# Computed effective hole mass, band gap and effective electron mass for a set of crystals that contain magnesium

With VASP 6.6.1, the effective hole mass, band gap and effective electron mass were computed at the PBEsol level for 12 crystals that contain magnesium, which are collected in the following table.

```json
[
  {"crystal": "MgZn2Hg2Te5", "structure": "I-4m2", "hole mass (mₑ)": 0.11, "band gap (eV)": 0.3, "electron mass (mₑ)": 0.040},
  {"crystal": "Mg3SbAs", "structure": "P2/c", "hole mass (mₑ)": 0.17, "band gap (eV)": 0.4, "electron mass (mₑ)": 0.216},
  {"crystal": "MgZn3Cd4Te5Se3", "structure": "Pm", "hole mass (mₑ)": 0.19, "band gap (eV)": 0.6, "electron mass (mₑ)": 0.076},
  {"crystal": "MgZnCd4Te6", "structure": "Cm", "hole mass (mₑ)": 0.19, "band gap (eV)": 0.9, "electron mass (mₑ)": 0.079},
  {"crystal": "Mg2Cd2TeSe3", "structure": "C2", "hole mass (mₑ)": 0.32, "band gap (eV)": 1.4, "electron mass (mₑ)": 0.132},
  {"crystal": "Mg4CdO5", "structure": "I4/mmm", "hole mass (mₑ)": 0.63, "band gap (eV)": 1.4, "electron mass (mₑ)": 0.322},
  {"crystal": "Mg3Zn3TeSe5", "structure": "P31m", "hole mass (mₑ)": 0.31, "band gap (eV)": 1.6, "electron mass (mₑ)": 0.124},
  {"crystal": "Mg3BeSeS3", "structure": "R3m", "hole mass (mₑ)": 0.59, "band gap (eV)": 2.5, "electron mass (mₑ)": 0.252},
  {"crystal": "MgGeO3", "structure": "C2/c", "hole mass (mₑ)": 2.03, "band gap (eV)": 2.6, "electron mass (mₑ)": 0.346},
  {"crystal": "MgBe3Se4", "structure": "P-43m", "hole mass (mₑ)": 0.43, "band gap (eV)": 2.6, "electron mass (mₑ)": 0.408},
  {"crystal": "MgZnSi2N4", "structure": "Pc", "hole mass (mₑ)": 1.13, "band gap (eV)": 3.5, "electron mass (mₑ)": 0.346},
  {"crystal": "Cs2Mg2I3BrCl2", "structure": "Pm", "hole mass (mₑ)": 0.77, "band gap (eV)": 3.7, "electron mass (mₑ)": 0.302}
]
```

A tendency is seen for the band gap to be larger where the effective hole mass is larger. Against this tendency, the band gap of Mg4CdO5 (1.4 eV) is smaller than that of MgBe3Se4 (2.6 eV), even though the effective hole mass of Mg4CdO5 (0.63 mₑ) is larger than that of MgBe3Se4 (0.43 mₑ). The largest effective hole mass in the table is found for MgGeO3 (2.03 mₑ), the smallest for MgZn2Hg2Te5 (0.11 mₑ). Band gaps obtained with PBEsol are, as a rule, smaller than measured band gaps.